### Density and minimum direct gap of crystals of space group Cm that contain sulfur

For 18 crystals of space group Cm that contain sulfur, we calculated the density and minimum direct gap with r2SCAN+D3(BJ) as implemented in the unnamed code. The mean atomic mass in the table is not a result of the calculations. It follows directly from the chemical formula.

```
crystal,mean atomic mass (u),density (g/cm³),minimum direct gap (eV)
Sb4Te3Se2S,106.0,5.98,0.27
Sb6Te4Se4S,105.9,5.98,0.38
AlGa2Tl3Se3S3,92.7,6.00,0.56
TiSn3SeS7,58.9,4.31,0.68
WMo2S6,63.1,5.86,0.99
Sn3Se5S,87.0,5.60,1.08
NbReMoS6,63.0,5.78,1.09
WMoTe2S2,99.9,7.49,1.09
Sn4Se7S,88.3,5.66,1.09
Zr2Hf3SeS9,72.4,5.26,1.22
Sn4Se5S3,80.5,5.32,1.25
Hf3SeS5,86.1,6.24,1.33
WMo3Se6S2,84.1,7.03,1.43
Mo3TeSeS4,69.2,5.84,1.50
Li3AlGa2Se3S3,43.4,4.17,1.51
Sn2SeS3,68.8,4.78,1.58
W2Mo3Se7S3,87.0,7.31,1.62
Ga2SeS,62.6,4.51,1.71
```

There is a tendency for the mean atomic mass to be higher where the density is higher. W2Mo3Se7S3 and Sb4Te3Se2S run against this tendency. W2Mo3Se7S3 has the higher density of the two (7.31 g/cm³ against 5.98 g/cm³), yet its mean atomic mass is lower (87.0 u against 106.0 u). The lower density of Sb4Te3Se2S relative to W2Mo3Se7S3 arises despite its heavier atoms. It follows from the larger space each atom occupies. The volume per atom is 29.45 Å³ for Sb4Te3Se2S, compared with 19.76 Å³ for W2Mo3Se7S3. As density equals mean atomic mass over volume per atom, this explains the result. A further exception is found for WMo2S6 relative to Sn3Se5S. Its density of 5.86 g/cm³ is higher than the value of 5.60 g/cm³ for Sn3Se5S. Its mean atomic mass, however, is lower, at 63.1 u compared with 87.0 u. For Sn3Se5S, the volume per atom is 25.80 Å³. For WMo2S6, it is 17.89 Å³. This difference explains why Sn3Se5S is the less dense crystal although its atoms are heavier. Density is the mean atomic mass divided by the volume per atom. The density is highest for WMoTe2S2 and lowest for Li3AlGa2Se3S3.